### A comparison of density of states near the Fermi level and work function among films with (001) faces

This section collects the density of states near the Fermi level and work function of 9 films with (001) faces. Every value was obtained from PW91 calculations carried out in SIESTA. All structures entering these calculations had previously been relaxed with PBE.

<table>
<tr><th>crystal</th><th>crystal structure</th><th>film</th><th>DOS within 0.2 eV of the Fermi level (states/eV per atom)</th><th>work function (eV)</th></tr>
<tr><td>HfSi2(001)</td><td>Cmcm</td><td>7.3 Å</td><td>0.37</td><td>4.15</td></tr>
<tr><td>NiSi(001)</td><td>P2_13</td><td>6.8 Å</td><td>0.39</td><td>4.52</td></tr>
<tr><td>Ti4NbN5(001)</td><td>Immm</td><td>15.2 Å</td><td>0.44</td><td>2.81</td></tr>
<tr><td>InTe(001)</td><td>rock salt</td><td>18.9 Å</td><td>0.47</td><td>4.39</td></tr>
<tr><td>Ni3Sn4(001)</td><td>C2/m</td><td>10.2 Å</td><td>0.61</td><td>4.07</td></tr>
<tr><td>W3Si4Ge2(001)</td><td>–</td><td>12 Å, Ge at the surface</td><td>0.64</td><td>4.43</td></tr>
<tr><td>Fe2Co3(001)</td><td>I4/mmm</td><td>21.3 Å</td><td>0.66</td><td>3.74</td></tr>
<tr><td>TiSiGe(001)</td><td>C2/c</td><td>4.4 Å</td><td>0.71</td><td>3.64</td></tr>
<tr><td>Ni3Sn2(001)</td><td>Pnma</td><td>4.1 Å</td><td>0.98</td><td>4.34</td></tr>
</table>

No clear relation between the work function and the density of states near the Fermi level is apparent in this table. The work function ranges from 2.81 eV for Ti4NbN5(001) to 4.52 eV for NiSi(001).